# Values of densities across crystals of two elements

For 12 crystals of two elements, the densities were calculated with PBEsol+rVV10 using Quantum ESPRESSO and are given below. Mean atomic masses follow from the composition and are not outputs of the calculations.

| crystal | structure | density (g/cm³) | mean atomic mass (u) |
|---|---|---|---|
| AgAu | WC type | 15.62 | 152 |
| TiAu | CsCl type | 12.54 | 122 |
| PtSe2 | CdI2 type | 10.44 | 118 |
| MnNi3 | Cu3Au type | 9.20 | 58 |
| TlBr | CsCl type | 8.51 | 142 |
| SnO | P4/nmm | 7.00 | 67 |
| SnTe | rock salt | 6.89 | 123 |
| TiAs | NiAs type | 6.08 | 61 |
| BN | zinc blende | 3.53 | 12 |
| MgSe | zinc blende | 3.36 | 52 |
| MgS | rock salt | 2.75 | 28 |
| MgS | zinc blende | 2.12 | 28 |

In most cases, the density is higher where the mean atomic mass is higher. The trend does not hold for SnTe and MnNi3. Although the mean atomic mass of SnTe is higher (123 u versus 58 u), its density, 6.89 g/cm³, is lower than that of MnNi3, 9.20 g/cm³. Although the atoms of SnTe are heavier than those of MnNi3, each takes up more volume (29.7 Å³ against 10.4 Å³), and this accounts for the lower density of SnTe. Averaged over the 3 crystals that contain magnesium, the density is 2.74 g/cm³. The remaining crystals average 8.87 g/cm³. AgAu has the highest density in the table at 15.62 g/cm³, while MgS (zinc blende) has the lowest at 2.12 g/cm³. TiAu (mean atomic mass 122 u, density 12.54 g/cm³) and SnTe (mean atomic mass 123 u, density 6.89 g/cm³) match in mean atomic mass but not in density.